### Bulk modulus, density, estimated Vickers hardness and minimum optical phonon frequency of crystals of space group Pmm2

This covers 8 crystals of space group Pmm2. For each one the table gives bulk modulus, density, estimated Vickers hardness and minimum optical phonon frequency, calculated with r2SCAN in the unnamed code.

\begin{tabular}{lrrrr}
\hline
crystal & bulk modulus (GPa) & density (g/cm³) & estimated Vickers hardness (GPa) & min. optical phonon at Γ (cm⁻¹) \\
\hline
Si7C & 109.22 & 2.5 & 12 & 114 \\
Si7Ge & 94.03 & 2.7 & 10 & 117 \\
Al5InP6 & 86.52 & 2.8 & 7 & 71 \\
Si7Sn & 87.04 & 3.0 & 9 & 88 \\
Al5InAs6 & 72.65 & 4.1 & 6 & 55 \\
AlGaSbP & 68.38 & 4.2 & 6 & 83 \\
Ga6Sb3AsP2 & 65.38 & 5.1 & 6 & 47 \\
GaIn5N6 & 145.45 & 6.8 & 9 & 66 \\
\hline
\end{tabular}

Minimum optical phonon frequency and estimated Vickers hardness tend to go together. Where the minimum optical phonon frequency is higher, the estimated Vickers hardness is usually higher too. Compare AlGaSbP with GaIn5N6. AlGaSbP has a higher minimum optical phonon frequency (83 cm⁻¹ against 66 cm⁻¹). Its estimated Vickers hardness, though, is lower: 6 GPa against 9 GPa. The mean minimum optical phonon frequency is 106 cm⁻¹ for the 3 crystals that contain silicon. For all others it is 64 cm⁻¹. Si7Ge has the highest minimum optical phonon frequency, at 117 cm⁻¹. Ga6Sb3AsP2 has the lowest, at 47 cm⁻¹.